**Elastic constant C12 and elastic constant C44 of crystals of space group P3m1**

The table below lists the elastic constant C12 and elastic constant C44 of 9 crystals of space group P3m1, calculated with PET-MAD-S 1.6 in UPET 0.3.1. No calculation lies behind the mean atomic mass, which is determined by the composition given in the formula.

```
crystal     mean atomic mass (u)  C12 (GPa)  C44 (GPa)
TaW2MoN4                    87.6     195.14      178.1
Si4GeC5                     24.5     101.62      146.8
Ta2GeSnC2                   96.2      98.48       45.4
Hf2GeSnC2                   95.4      78.91       38.4
ZrCuN2                      45.7     139.21       36.7
Al2GaSbP2                   51.2      42.89       34.8
Ge2SnTe2Se                  99.7      16.19       29.8
AlIn2As2N                   70.1      48.51       28.6
GaInBiP                    106.1      32.64       18.2
```

The highest elastic constant C12 in the set belongs to TaW2MoN4 (195.14 GPa), and the lowest belongs to Ge2SnTe2Se (16.19 GPa). Sorting the table by elastic constant C12 shows the elastic constant C44 changing in the same direction in most cases, if not in all. Not every pair follows it, however. For ZrCuN2 the elastic constant C12 is 139.21 GPa and for Ta2GeSnC2 it is 98.48 GPa, so ZrCuN2 has the higher elastic constant C12, but its elastic constant C44 of 36.7 GPa is lower than the 45.4 GPa found for Ta2GeSnC2. Averaged over the 3 crystals that contain nitrogen, the elastic constant C12 is 127.62 GPa, against 61.79 GPa for the rest.